Crystals of space group I-42m: lattice parameter a and band gap

The table lists the lattice parameter a and band gap of 16 crystals of space group I-42m, calculated with r2SCAN-L in VASP 6.6.1.

| crystal | a (Å) | band gap (eV) |
|---|---|---|
| Mg2AlCuS4 | 5.464 | 2.45 |
| Li3NbO4 | 4.493 | 5.38 |
| SrLaZr2O6 | 5.760 | 0.00 |
| Mg2ScCuS4 | 5.534 | 2.07 |
| Li3BiO4 | 4.591 | 1.49 |
| AlCd2AgS4 | 5.842 | 1.56 |
| Mg2InCuS4 | 5.603 | 1.36 |
| Ga2CdGeAs4 | 5.836 | 0.20 |
| SrLaTi2O6 | 5.525 | 0.00 |
| CdAg2GeTe4 | 6.378 | 0.00 |
| Ga2CdPbAs4 | 5.917 | 0.00 |
| Li3PO4 | 4.295 | 6.43 |
| Zn2AlAgS4 | 5.555 | 2.17 |
| Ga2CdSiAs4 | 5.805 | 0.56 |
| Li3VO4 | 4.386 | 4.03 |
| SrLaNb2O6 | 5.675 | 0.00 |

Crystals that contain lithium (4 of them) average 4.33 eV in band gap, compared with 0.86 eV for the remaining entries. The band gap mostly runs against the lattice parameter a. A crystal whose lattice parameter a is larger usually has a smaller band gap. Compare AlCd2AgS4 and SrLaTi2O6: the lattice parameter a of AlCd2AgS4 is larger (5.842 Å against 5.525 Å), while its band gap of 1.56 eV is larger than the 0.00 eV of SrLaTi2O6.